### Volume per atom and density of crystals of space group P4/mmm

We calculated the volume per atom and density of 11 crystals of space group P4/mmm with PBE, using the unnamed plane-wave code, and collected the results in the table. The mean atomic mass column needs no calculation of the crystal. The formula fixes it.

<table>
<tr><th>crystal</th><th>mean atomic mass (u)</th><th>volume per atom (Å³)</th><th>density (g/cm³)</th></tr>
<tr><td>BaAuSn</td><td>151.00</td><td>34.67</td><td>7.23</td></tr>
<tr><td>Na2W5</td><td>137.88</td><td>19.28</td><td>11.87</td></tr>
<tr><td>LaNb2N3</td><td>61.12</td><td>17.25</td><td>5.88</td></tr>
<tr><td>Zr3C2</td><td>59.54</td><td>20.72</td><td>4.77</td></tr>
<tr><td>Zr2S3</td><td>55.73</td><td>20.85</td><td>4.44</td></tr>
<tr><td>NbSnH2</td><td>53.41</td><td>12.24</td><td>7.25</td></tr>
<tr><td>TiAl6Ni5</td><td>41.94</td><td>12.84</td><td>5.42</td></tr>
<tr><td>Mg5NiS6</td><td>31.05</td><td>17.11</td><td>3.01</td></tr>
<tr><td>Si2P</td><td>29.05</td><td>16.47</td><td>2.93</td></tr>
<tr><td>ZrAl3B3N</td><td>27.33</td><td>11.87</td><td>3.82</td></tr>
<tr><td>Li2ZrN3</td><td>24.52</td><td>11.84</td><td>3.44</td></tr>
</table>

Where the density is higher, the mean atomic mass is usually higher too. An exception is NbSnH2: its density is higher than that of LaNb2N3 (7.25 g/cm³ against 5.88 g/cm³), yet its mean atomic mass is lower (53.41 u against 61.12 u).

LaNb2N3 is less dense than NbSnH2 even with heavier atoms, since each atom takes up more space: 17.25 Å³ for LaNb2N3 and 12.24 Å³ for NbSnH2. BaAuSn and NbSnH2 have nearly the same density (7.23 g/cm³ and 7.25 g/cm³), but their mean atomic mass differs clearly: 151.00 u against 53.41 u. The density ranges from 2.93 g/cm³ for Si2P up to 11.87 g/cm³ for Na2W5.